Crystals that contain arsenic: elastic constant C11, elastic constant C12, Young's modulus and mean nearest-neighbour distance

This table holds calculated elastic constant C11, elastic constant C12, Young's modulus and mean nearest-neighbour distance for 17 crystals that contain arsenic. The method was MACE-MPA-0+D3(BJ), and the program MACE 0.3.16.

| crystal | structure | C11 (GPa) | C12 (GPa) | Young's modulus (GPa) | mean nearest-neighbour distance (Å) |
|---|---|---|---|---|---|
| BAs | wurtzite | 274.5 | 122.4 | 210.0 | 2.075 |
| Ga5AsP4 | R3m | 144.9 | 56.7 | 104.3 | 2.367 |
| Al5SbAs2P2 | R3m | 139.3 | 62.3 | 91.0 | 2.409 |
| AlAs | wurtzite | 133.8 | 72.2 | 88.2 | 2.458 |
| Al3In2As3P2 | R3m | 130.9 | 57.1 | 79.8 | 2.455 |
| Ca3Ag3As2P | P-62m | 128.2 | 44.6 | 107.0 | 2.789 |
| Be2SiGeAs4 | I-4 | 124.5 | 69.0 | 111.5 | 2.275 |
| AlAs | zinc blende | 119.9 | 76.9 | 93.7 | 2.454 |
| AlGaInAs3 | P3m1 | 116.7 | 50.1 | 73.3 | 2.479 |
| Ga4In3Sb4As3 | R3m | 87.8 | 36.2 | 57.8 | 2.598 |
| InAs | wurtzite | 87.6 | 50.2 | 58.6 | 2.652 |
| As2Te2Se | R-3m | 76.9 | 26.7 | 36.5 | 2.803 |
| K2Hg2SbAs | P-6m2 | 75.9 | 40.0 | 38.7 | 3.008 |
| In8As7P | I-42m | 75.4 | 52.5 | 57.5 | 2.622 |
| SbAsTe2Se | R3m | 73.5 | 23.0 | 39.2 | 2.884 |
| Ga2In2Bi3As | R3m | 72.1 | 39.0 | 39.9 | 2.712 |
| Al2AsPO8 | I-4 | 37.6 | −0.3 | 44.0 | 1.643 |

The highest Young's modulus in the table is that of BAs, at 210.0 GPa, and the lowest is that of As2Te2Se, at 36.5 GPa. As a tendency, the crystals whose elastic constant C11 is higher also show a higher Young's modulus. Al5SbAs2P2 and Be2SiGeAs4 do not follow the tendency. The elastic constant C11 is 139.3 GPa for Al5SbAs2P2 and 124.5 GPa for Be2SiGeAs4, so higher for Al5SbAs2P2, while the Young's modulus of Al5SbAs2P2 (91.0 GPa) is lower than that of Be2SiGeAs4 (111.5 GPa).